Calculated Fermi velocity and density of states near the Fermi level for elemental crystals

The following table gives the Fermi velocity and density of states near the Fermi level for 19 elemental crystals. These values come from WC calculations carried out in Elk 10.4.9. Structural relaxation had been carried out with r2SCAN before the present calculations.

| crystal | mean Fermi velocity (×10⁵ m/s) | DOS within 0.2 eV of the Fermi level (states/eV per atom) |
|---|---|---|
| Ag (fcc) | 14.02 | 0.27 |
| Au (fcc) | 13.22 | 0.29 |
| Au (hcp) | 12.60 | 0.31 |
| Cu (hcp) | 9.87 | 0.33 |
| Si (I4_1/amd) | 12.54 | 0.35 |
| Al (fcc) | 14.88 | 0.39 |
| Ge (Pm-3m) | 14.19 | 0.47 |
| Sn (I4_1/amd) | 12.47 | 0.48 |
| Bi (Pm-3m) | 16.67 | 0.55 |
| Os (hcp) | 7.88 | 0.58 |
| Sn (Pm-3m) | 13.20 | 0.59 |
| Mo (bcc) | 7.85 | 0.63 |
| Sb (fcc) | 13.50 | 0.72 |
| Rb (bcc) | 7.42 | 0.91 |
| Ir (P4_2/mnm) | 3.60 | 1.09 |
| Ti (hcp) | 2.63 | 1.17 |
| Ir (hcp) | 5.32 | 1.18 |
| Cs (bcc) | 5.57 | 1.29 |
| Ti (fcc) | 3.38 | 1.74 |

The highest density of states near the Fermi level in the set belongs to Ti (fcc), at 1.74 states/eV per atom, while Ag has the lowest density of states near the Fermi level, at 0.27 states/eV per atom. Where the Fermi velocity is higher, the density of states near the Fermi level is usually lower.

Compared with Au (hcp), Bi has a higher Fermi velocity (16.67 ×10⁵ m/s against 12.60 ×10⁵ m/s) but a higher density of states near the Fermi level (0.55 states/eV per atom against 0.31 states/eV per atom), contrary to the trend. A second exception is found for Sb and Cu. Sb has the higher Fermi velocity of the two (13.50 ×10⁵ m/s against 9.87 ×10⁵ m/s), yet its density of states near the Fermi level is higher than that of Cu (0.72 states/eV per atom against 0.33 states/eV per atom).